# Point defects in crystals that contain selenium and their calculated maximum atomic spin moment and change in volume per atom

Listed below are maximum atomic spin moment and change in volume per atom for 8 point defects in crystals that contain selenium. None of the values is measured, since all come from PBEsol calculations in VASP.

| crystal | crystal structure | defect | max. spin moment of an atom (μB) | change in volume (%) |
|---|---|---|---|---|
| Cr2CdSe4 | spinel | As-doped, cell of 28 atoms | 2.94 | −0.4 |
| KFeSe2 | C2/c | Mg-doped, cell of 32 atoms | 2.87 | 2.3 |
| FeHSe2 | Pnnm | 25% Mg, +0.8% biaxial strain in the (001) plane | 1.17 | 4.6 |
| LaCuSeO | P4/nmm | Ti-doped, cell of 32 atoms | 0.67 | −1.7 |
| GaCuSe2 | I-42d | Ni-doped, cell of 32 atoms | 0.60 | −0.4 |
| Mg4TeSe3 | P-43m | Sb-doped, cell of 32 atoms | 0.24 | 1.6 |
| FeSe2 | Pnnm | I-doped, cell of 24 atoms | 0.16 | 2.8 |
| SnSe2O6 | Pa-3 | Al-doped, cell of 36 atoms | 0.08 | −3.9 |

The change in volume per atom and the maximum atomic spin moment do not appear to be related in any clear way in these data. Crystals that contain iron number 3 in this table. Their mean change in volume per atom is 3.2 %, compared with −1.0 % for the others.